**Results for crystals that contain tellurium: Drude plasma energy, product of resistivity and mean free path and elastic constant C13**

For 6 crystals that contain tellurium, the Drude plasma energy, product of resistivity and mean free path and elastic constant C13 were calculated with PBE+D3(BJ) in VASP. The results are given in the following table. Calculations of this kind do not establish whether all of these crystals can be made, and some of them exist only on paper.

| crystal | structure | Drude plasma energy (eV) | resistivity × mean free path (×10⁻¹⁶ Ω m²) | C13 (GPa) |
|---|---|---|---|---|
| PtTeSe | P3m1 | 4.021 | 19.76 | 48.80 |
| ReMoTe2S2 | P3m1 | 2.071 | 30.52 | 25.99 |
| TiTe2 | CdI2 type | 3.478 | 20.48 | 23.18 |
| Sn2TeSeS2 | P3m1 | 2.503 | 38.69 | 19.24 |
| ZrTeSe | P3m1 | 2.252 | 48.01 | 12.78 |
| Hf2TeSeS2 | P3m1 | 2.260 | 44.16 | 10.01 |

In general, crystals with a larger product of resistivity and mean free path have a lower elastic constant C13, although the relation is not strict. One exception is ReMoTe2S2, compared with TiTe2. Although the product of resistivity and mean free path of ReMoTe2S2 is larger (30.52 ×10⁻¹⁶ Ω m² against 20.48 ×10⁻¹⁶ Ω m²), its elastic constant C13 (25.99 GPa) is higher than that of TiTe2 (23.18 GPa). The highest elastic constant C13 in the table belongs to PtTeSe (48.80 GPa). The lowest belongs to Hf2TeSeS2 (10.01 GPa).